The table lists minimum direct gap, ionisation energy and electron affinity for 10 films with (100) faces that contain oxygen. All values were calculated with PBEsol in VASP 6.6.1. Before these calculations, the crystal structures had been relaxed with another method, PBE.

| crystal | crystal structure | film | minimum direct gap (eV) | ionisation energy (eV) | electron affinity (eV) |
|---|---|---|---|---|---|
| SnO2(100) | rutile | 9.7 Å | 1.4 | 8.02 | 6.6 |
| LaAl2BiO6(100) | I-42m | 10.7 Å | 2.6 | 6.16 | 3.6 |
| Mg2Ti3O8(100) | C2/m | 4.9 Å | 2.8 | 5.40 | 2.6 |
| ScPO4(100) | I-4 | 14.3 Å | 2.8 | 6.86 | 4.0 |
| Ta2O5(100) | Cmmm | 3.9 Å | 3.0 | 6.82 | 3.9 |
| TiO2(100) | I4_1/amd | 3.8 Å | 3.0 | 7.45 | 4.9 |
| ZrO2(100) | P4_2/nmc | 9.0 Å | 3.0 | 5.13 | 2.3 |
| HfO2(100) | P4_2/mnm | 7.3 Å | 3.8 | 7.62 | 3.9 |
| ZrHfO4(100) | I-4m2 | 6.0 Å | 3.8 | 6.52 | 2.9 |
| Al2O3(100) | C2/m | 11.6 Å | 4.3 | 6.99 | 2.8 |

As a rule, a larger electron affinity goes with a higher ionisation energy. Some crystals may not follow it. Take LaAl2BiO6(100) and Al2O3(100). LaAl2BiO6(100) has the larger electron affinity, 3.6 eV against 2.8 eV. But its ionisation energy is lower, 6.16 eV against 6.99 eV. Compare the two ends. SnO2(100) shows the largest electron affinity, 6.6 eV. ZrO2(100) shows the smallest electron affinity, 2.3 eV.